## Comparison of films with (11-20) faces by ionisation energy, electron affinity and minimum direct gap

The table lists the ionisation energy, electron affinity and minimum direct gap of 13 films with (11-20) faces, calculated with PBE+D3(BJ) in CP2K 2026.2. All structures were first relaxed with PBE and then used for these calculations.

```json
[
  {"crystal": "In2TeC(11-20)", "crystal structure": "R3m", "film": "6.0 Å", "ionisation energy (eV)": 4.63, "electron affinity (eV)": 4.35, "minimum direct gap (eV)": 0.4},
  {"crystal": "ZnHgSe2(11-20)", "crystal structure": "P3m1", "film": "8.5 Å", "ionisation energy (eV)": 5.66, "electron affinity (eV)": 4.47, "minimum direct gap (eV)": 1.2},
  {"crystal": "ZnHgS2(11-20)", "crystal structure": "R3m", "film": "6.0 Å", "ionisation energy (eV)": 5.93, "electron affinity (eV)": 4.41, "minimum direct gap (eV)": 1.5},
  {"crystal": "ZnCdTeSe(11-20)", "crystal structure": "P3m1", "film": "4.3 Å", "ionisation energy (eV)": 5.61, "electron affinity (eV)": 3.13, "minimum direct gap (eV)": 2.5},
  {"crystal": "Ga3SbAs2(11-20)", "crystal structure": "P3m1", "film": "8.4 Å", "ionisation energy (eV)": 4.68, "electron affinity (eV)": 3.80, "minimum direct gap (eV)": 1.0},
  {"crystal": "CsBiF6(11-20)", "crystal structure": "R-3", "film": "4.1 Å", "ionisation energy (eV)": 9.36, "electron affinity (eV)": 6.38, "minimum direct gap (eV)": 3.0},
  {"crystal": "HgZnTe2(11-20)", "crystal structure": "R3m", "film": "11.3 Å", "ionisation energy (eV)": 5.02, "electron affinity (eV)": 4.21, "minimum direct gap (eV)": 0.8},
  {"crystal": "GaAlAs2(11-20)", "crystal structure": "R3m", "film": "4.1 Å", "ionisation energy (eV)": 5.42, "electron affinity (eV)": 3.68, "minimum direct gap (eV)": 1.9},
  {"crystal": "BaMgC2O6(11-20)", "crystal structure": "R-3m", "film": "5.1 Å", "ionisation energy (eV)": 6.34, "electron affinity (eV)": 2.41, "minimum direct gap (eV)": 3.9},
  {"crystal": "ZnCd2S3(11-20)", "crystal structure": "P3m1", "film": "6.1 Å", "ionisation energy (eV)": 5.96, "electron affinity (eV)": 4.02, "minimum direct gap (eV)": 1.9},
  {"crystal": "GaInAs2(11-20)", "crystal structure": "P3m1", "film": "6.3 Å", "ionisation energy (eV)": 5.11, "electron affinity (eV)": 4.20, "minimum direct gap (eV)": 1.3},
  {"crystal": "MgZnO2(11-20)", "crystal structure": "P3m1", "film": "6.6 Å", "ionisation energy (eV)": 5.80, "electron affinity (eV)": 3.58, "minimum direct gap (eV)": 2.2},
  {"crystal": "Al4GaAs5(11-20)", "crystal structure": "R3m", "film": "6.1 Å", "ionisation energy (eV)": 5.36, "electron affinity (eV)": 5.02, "minimum direct gap (eV)": 0.4}
]
```

Crystals with a larger minimum direct gap tend to have a higher ionisation energy as well. The trend does not hold for ZnCdTeSe(11-20) relative to ZnHgS2(11-20). The minimum direct gap is larger for ZnCdTeSe(11-20) (2.5 eV) than for ZnHgS2(11-20) (1.5 eV), while the ionisation energy is lower for ZnCdTeSe(11-20) (5.61 eV) than for ZnHgS2(11-20) (5.93 eV). Ga3SbAs2(11-20) and Al4GaAs5(11-20) also break the trend: the minimum direct gap of Ga3SbAs2(11-20) is larger, at 1.0 eV compared with 0.4 eV, yet its ionisation energy is lower, at 4.68 eV compared with 5.36 eV.